**Calculated density and volume per atom of crystals of space group Cm**

I calculated the density and volume per atom of 8 crystals of space group Cm with PET-OMat-S, running UPET, and set out the values in the table below.

<table>
<tr><th>crystal</th><th>density (g/cm³)</th><th>volume per atom (Å³)</th></tr>
<tr><td>ZrHf2TiO8</td><td>6.323</td><td>13.7</td></tr>
<tr><td>La3YO6</td><td>6.278</td><td>15.9</td></tr>
<tr><td>LaYO3</td><td>5.894</td><td>15.5</td></tr>
<tr><td>YSc2Ga3N6</td><td>5.626</td><td>11.6</td></tr>
<tr><td>Si5SnPbC5</td><td>5.347</td><td>13.6</td></tr>
<tr><td>ScAl2GaIn2N6</td><td>5.067</td><td>13.2</td></tr>
<tr><td>B2AsN</td><td>4.440</td><td>10.3</td></tr>
<tr><td>Sc2SiGeO7</td><td>3.704</td><td>12.3</td></tr>
</table>

I find that density and volume per atom tend to rise together: where the density is higher, the volume per atom is usually larger as well. A counterexample: YSc2Ga3N6 (density 5.626 g/cm³, volume per atom 11.6 Å³) and ScAl2GaIn2N6 (density 5.067 g/cm³, volume per atom 13.2 Å³). The density of YSc2Ga3N6 is higher, yet its volume per atom is smaller. I recall that the density of a crystal is the mean mass of its atoms divided by the volume each atom occupies. In units of u and Å³, the conversion to g/cm³ requires a factor of 1.6605. The mean density is 5.933 g/cm³ for the 3 crystals that contain yttrium and 4.976 g/cm³ for all the others. No crystal in the table exceeds ZrHf2TiO8 in density (6.323 g/cm³), and none falls below Sc2SiGeO7 (3.704 g/cm³).